## Elastic constant C33, mean nearest-neighbour distance and Young's modulus of crystals of space group I4/mcm

For 13 crystals of space group I4/mcm, the elastic constant C33, mean nearest-neighbour distance and Young's modulus were calculated with r2SCAN using the unnamed plane-wave code, and the results are collected in the table below.

| crystal | C33 (GPa) | mean nearest-neighbour distance (Å) | Young's modulus (GPa) |
|---|---|---|---|
| InRuSn4 | 127.65 | 2.895 | 47.98 |
| In2Pt | 193.30 | 2.829 | 99.05 |
| Hf2Co | 237.84 | 2.676 | 100.50 |
| Th2InH4 | 219.18 | 2.238 | 157.77 |
| CuIr2 | 434.70 | 2.392 | 166.06 |
| Th2AlH4 | 218.23 | 2.213 | 166.82 |
| Th2GaH4 | 214.59 | 2.223 | 166.84 |
| CoGe2 | 273.68 | 2.488 | 197.05 |
| RuGe2 | 294.47 | 2.547 | 205.37 |
| Ta2Co | 400.59 | 2.558 | 219.88 |
| SrTiO3 | 344.05 | 2.099 | 258.41 |
| Ta2Ni | 409.38 | 2.557 | 259.85 |
| Ta2Pt | 509.03 | 2.688 | 295.27 |

- There is a general tendency for the elastic constant C33 to rise with the Young's modulus: a higher Young's modulus mostly goes with a higher elastic constant C33.
- RuGe2 and CuIr2 go against this tendency. The Young's modulus is higher for RuGe2 (205.37 GPa) than for CuIr2 (166.06 GPa), whereas the elastic constant C33 of RuGe2, 294.47 GPa, is lower than that of CuIr2, 434.70 GPa.
- For the 3 crystals that contain tantalum, the mean elastic constant C33 comes to 439.67 GPa. For all other crystals it is 255.77 GPa.
- The highest elastic constant C33 here is that of Ta2Pt, 509.03 GPa, and the lowest is found for InRuSn4, 127.65 GPa.
- Although the Young's modulus of CuIr2 (166.06 GPa) is almost equal to that of Th2AlH4 (166.82 GPa), their elastic constants C33 differ clearly, at 434.70 GPa and 218.23 GPa.